Here 8 crystals that contain oxygen are set out with their minimum direct gap and volume per atom. None of these figures is measured: each was computed with r2SCANh in the unnamed plane-wave code.

```
crystal    structure  minimum direct gap (eV)  volume per atom (Å³)
InBi2BrO4     P4/mmm                     3.16                16.744
InSb2BrO4     P4/mmm                     2.63                15.687
BaNb6O16        Amm2                     3.65                13.079
Nb6PbO16        Amm2                     3.44                12.887
SrNb6O16        Amm2                     3.68                12.800
Sc2O3           C2/m                     5.46                11.967
ScGa2InO6       Imm2                     4.02                11.175
MgWO4           P2/c                     4.77                10.843
```

At one end of the range of volumes per atom stands InBi2BrO4, with 16.744 Å³. At the other end is MgWO4, with 10.843 Å³. The minimum direct gap and the volume per atom broadly move in opposite directions: the crystals with a larger minimum direct gap are, for the most part, those with a smaller volume per atom. Compare InBi2BrO4 with InSb2BrO4: InBi2BrO4 has the larger minimum direct gap, 3.16 eV as against 2.63 eV, and yet its volume per atom (16.744 Å³) is larger than that of InSb2BrO4 (15.687 Å³).